Below are 20 crystals that contain phosphorus, each with its density and formation energy as calculated with AM05 in SIESTA.

```
crystal	density (g/cm³)	formation energy (eV/atom)
SrCaPd4P4 (Cmmm)	6.7	-0.93
TaP4 (P4/mmm)	6.2	-0.28
LiLaCu2P2 (P-3m1)	5.9	-0.83
LiLaCdP2 (Pmmm)	5.5	-0.79
AlGa3Sb3P (Cm)	4.9	-0.17
In5AsP4 (R3m)	4.8	-0.21
GaIn2AsP2 (Cm)	4.8	-0.23
Ga4SbAsP2 (Pm)	4.8	-0.27
GeSnP2 (I-42d)	4.7	0.16
Ga4InAs2P3 (R3m)	4.7	-0.33
Ga4AsP3 (Amm2)	4.4	-0.38
Al2Ga5InSb2P6 (Pm)	4.2	-0.26
MnCrP8 (C2)	4.0	-0.36
NiPO3 (R3m)	4.0	-0.94
VCrP8 (C2)	3.9	-0.39
Al2Ga3As2P3 (R3m)	3.9	-0.41
AsP4 (I4/mmm)	3.8	0.33
InB3P4 (P-43m)	3.8	0.02
K4HgP2 (R-3m)	2.8	-0.43
Rb2PNO6 (Pm)	2.6	-1.57
```

We find no clear link between the density and the formation energy in this set.